# Crystals that contain germanium and their calculated mean nearest-neighbour distance and effective hole mass

Listed below are the calculated mean nearest-neighbour distance and effective hole mass of 8 crystals that contain germanium. All values come from PBE calculations carried out in Quantum ESPRESSO.

| crystal | structure | mean nearest-neighbour distance (Å) | hole mass (mₑ) |
|---|---|---|---|
| SiGeN2O | Cm | 1.7217 | 2.9 |
| Si3GeO8 | C2 | 1.6396 | 2.4 |
| Ge2N2O | Cmc2_1 | 1.8058 | 1.5 |
| SiGeSn2O8 | C2/m | 1.8779 | 1.5 |
| GeSe2 | I-42d | 2.4013 | 0.5 |
| Li2Be2GeS | P4mm | 2.3912 | 0.5 |
| ZnGeN2 | Pna2_1 | 1.9187 | 0.5 |
| Si5Ge | Pmma | 2.3738 | 0.2 |

The mean nearest-neighbour distance ranges from 1.6396 Å for Si3GeO8 to 2.4013 Å for GeSe2. The mean nearest-neighbour distance broadly runs against the effective hole mass: where the effective hole mass is larger, the mean nearest-neighbour distance is mostly smaller. An exception is found in GeSe2 and Si5Ge: although the effective hole mass of GeSe2 is larger (0.5 mₑ against 0.2 mₑ), its mean nearest-neighbour distance is larger than that of Si5Ge (2.4013 Å against 2.3738 Å).